### Computed effective hole mass and minimum direct gap in a set of crystals of space group Imm2

This table holds calculated effective hole mass and minimum direct gap for 13 crystals of space group Imm2. The method was PBEsol+D3(BJ), and the program GPAW 26.7.0. Before these calculations, the structures were relaxed with PBEsol, which is not the method used here. The column for mean atomic mass is obtained from the formula of each crystal and not from the calculations.

| crystal | hole mass (mₑ) | minimum direct gap (eV) | mean atomic mass (u) |
|---|---|---|---|
| B3SbAsP | 0.24 | 0.5 | 43.3 |
| AlGa2AsP2 | 0.22 | 1.7 | 50.5 |
| AlGaInP3 | 0.23 | 1.4 | 50.7 |
| Al3SbAsP | 0.24 | 1.1 | 51.4 |
| MgCd2S3 | 0.43 | 1.7 | 57.6 |
| Ga2InAsP2 | 0.14 | 0.7 | 65.2 |
| GaIn4P5 | 0.14 | 0.7 | 68.4 |
| AlGaInAs3 | 0.09 | 0.5 | 72.7 |
| AlGa2SbAs2 | 0.09 | 0.4 | 73.0 |
| Al2GaSb2As | 0.13 | 0.5 | 73.7 |
| MgCd2Se3 | 0.28 | 1.1 | 81.0 |
| MgCd2Te3 | 0.23 | 1.2 | 105.3 |
| Cd3Te2Se | 0.12 | 0.5 | 111.9 |

The effective hole mass drops at each step of the series MgCd2S3 0.43 mₑ, MgCd2Se3 0.28 mₑ, MgCd2Te3 0.23 mₑ, in which one element descends its group. A larger effective hole mass mostly goes together with a larger minimum direct gap in this table.

One departure from this concerns MgCd2Se3 and AlGa2AsP2. Although the effective hole mass of MgCd2Se3 is larger, at 0.28 mₑ against 0.22 mₑ, its minimum direct gap is smaller, at 1.1 eV against 1.7 eV. Averaged over the 3 crystals that contain magnesium, the effective hole mass is 0.31 mₑ, against 0.16 mₑ for the remaining crystals.